# Calculated density, c-axis Drude plasma energy, basal-plane product of resistivity and mean free path and bulk modulus of crystals of space group P4/mmm

Using Quantum ESPRESSO with PBEsol, I calculated the density, c-axis Drude plasma energy, basal-plane product of resistivity and mean free path and bulk modulus of 15 crystals of space group P4/mmm, and these are the values.

```
crystal  density (g/cm³)  c-axis Drude plasma energy (eV)  basal-plane product of resistivity and mean free path (×10⁻¹⁶ Ω m²)  bulk modulus (GPa)
Ti2AlCu            5.289                            3.060                                                                9.621              131.23
TiGa               6.467                            4.347                                                                8.412              129.19
TiAl2Co            4.961                            4.583                                                                9.682              147.18
Al2CoRu            7.214                            4.818                                                                9.481              205.68
NbCo2Rh           10.445                            4.981                                                                9.403              269.88
NiCu               9.447                            5.344                                                                5.809              201.94
TiTaC2            10.036                            6.285                                                                9.267              309.26
ZrTaC2            10.492                            6.555                                                               10.100              289.49
Al2NiCu            5.958                            6.835                                                                9.946              156.18
HfNbCN            11.000                            7.410                                                                7.563              303.65
TiMo3              9.174                            7.766                                                                6.305              237.27
TiTaW2            15.446                            8.227                                                                4.789              235.55
AlAg               6.870                            8.373                                                                7.907              104.11
ZnPd              10.425                            8.995                                                               14.648              175.40
PtIr              22.166                            9.099                                                                4.146              337.76
```

The highest bulk modulus I found is that of PtIr (337.76 GPa). The lowest bulk modulus is that of AlAg (104.11 GPa). The bulk modulus and the density tend to go together: a higher bulk modulus mostly comes with a higher density. TiTaC2 and TiTaW2 go against this. TiTaC2 has the higher bulk modulus of the two (309.26 GPa against 235.55 GPa), but its density of 10.036 g/cm³ is lower than the 15.446 g/cm³ of TiTaW2.